### Computed volume per atom and density for a set of crystals of space group P6_3/mmc

Values of volume per atom and density are given for 16 crystals of space group P6_3/mmc. They were obtained from BLYP calculations run in VASP 6.6.1. The mean atomic mass is not a calculated result. It follows from the chemical formula.

```
crystal  mean atomic mass (u)  volume per atom (Å³)  density (g/cm³)
Mn                       54.9                 11.11             8.21
Ca                       40.1                 42.81             1.55
Ni                       58.7                 11.43             8.53
Cr                       52.0                 12.31             7.01
Na3Bi                    69.5                 32.45             3.56
Hf                      178.5                 23.25            12.75
W                       183.8                 17.18            17.77
K                        39.1                 76.18             0.85
Fe                       55.8                 10.68             8.68
Sc                       45.0                 25.08             2.98
As                       74.9                 21.74             5.72
Be                        9.0                  7.92             1.89
Ba                      137.3                 67.65             3.37
Pb                      207.2                 34.82             9.88
Pd                      106.4                 16.44            10.75
Li                        6.9                 19.85             0.58
```

Crystals with a higher density tend to have a higher mean atomic mass. A deviation: Fe has density 8.68 g/cm³ and mean atomic mass 55.8 u, while Ba has density 3.37 g/cm³ and mean atomic mass 137.3 u. Although the density of Fe is higher, its mean atomic mass is lower. The atoms of Ba take up more room than those of Fe, at 67.65 Å³ against 10.68 Å³ per atom. For this reason Ba is the less dense of the two, even though its atoms are heavier. No crystal in the table exceeds W in density (17.77 g/cm³), and none falls below Li (0.58 g/cm³).